Calculations with PBE+U in VASP gave the net spin moments per atom of 13 crystals that contain chromium, which are listed here. The mean atomic mass is not a calculated result but follows from the formula.

\begin{tabular}{lrr}
\hline
crystal & mean atomic mass (u) & net moment per atom (μB) \\
\hline
Ti2CrFeO6 (P1) & 30 & 0.00 \\
Cr2SeO6 (P4\_2/mnm) & 31 & 0.00 \\
Sr2Cr2SiO7 (P2\_1) & 35 & 0.00 \\
Cs2MnCrF10 (Pmc2\_1) & 40 & 0.00 \\
GdCrB3C (Pbam) & 42 & 0.00 \\
CrSb6P2O16 (C2) & 44 & 0.08 \\
Ba3Nb2CrO9 (P-3m1) & 53 & 0.13 \\
NaCr3F10 (Fdd2) & 26 & 0.21 \\
LiCrGe3O8 (Pc) & 31 & 0.23 \\
CrNiBi2O6 (C2/c) & 62 & 0.40 \\
MnCrCd2O5 (Ima2) & 46 & 0.78 \\
CrNiO3 (R-3) & 32 & 0.80 \\
Mn5Cr5Ni2O16 (Cm) & 32 & 1.46 \\
\hline
\end{tabular}

The mean atomic mass and the net spin moment per atom show no clear relation in this table. The 3 crystals that contain nickel have a mean net spin moment per atom of 0.89 μB, the others one of 0.14 μB.